Calculated net spin moment per atom and surface energy of films that contain manganese

The table reports net spin moment per atom and surface energy for 15 films that contain manganese. These values were not measured but calculated, with LDA in Quantum ESPRESSO 7.5.

```
crystal,crystal structure,film,net moment per atom (μB),surface energy (J/m²)
MnSiSb2(11-20),P3m1,5.9 Å,0.242,0.28
MnCdTe2(11-20),P-3m1,8.1 Å,1.230,0.37
Mn3SeS2(010),Immm,9.8 Å,1.797,0.47
MnBi(11-20),NiAs type,4.1 Å,1.494,0.85
V2Mn2O7(010),C2/m,4.3 Å,0.909,0.99
MnTe(11-20),NiAs type,6.1 Å,1.353,1.00
MnCrGe2(110),Heusler,8.2 Å,0.804,1.23
TaMnGe4(100),C2/m,12.2 Å,0.204,1.26
MnGaSn(100),P4/nmm,6.1 Å,0.840,1.33
MnGe(001),P2_13,4.6 Å,1.105,1.84
MnPt3(111),Cu3Au type,8.9 Å,1.054,2.21
MnNiP(010),Pnma,5.2 Å,0.822,2.42
MnRh(110),CsCl type,8.4 Å,1.903,2.44
MnCoSi(010),Pnma,3.5 Å,1.305,2.74
MnW3(0001),R-3m,3.6 Å,0.115,3.53
```

The net spin moment per atom is largest for MnRh(110) (1.903 μB) and smallest for MnW3(0001) (0.115 μB). For the crystals considered here, net spin moment per atom and surface energy vary largely independently of each other.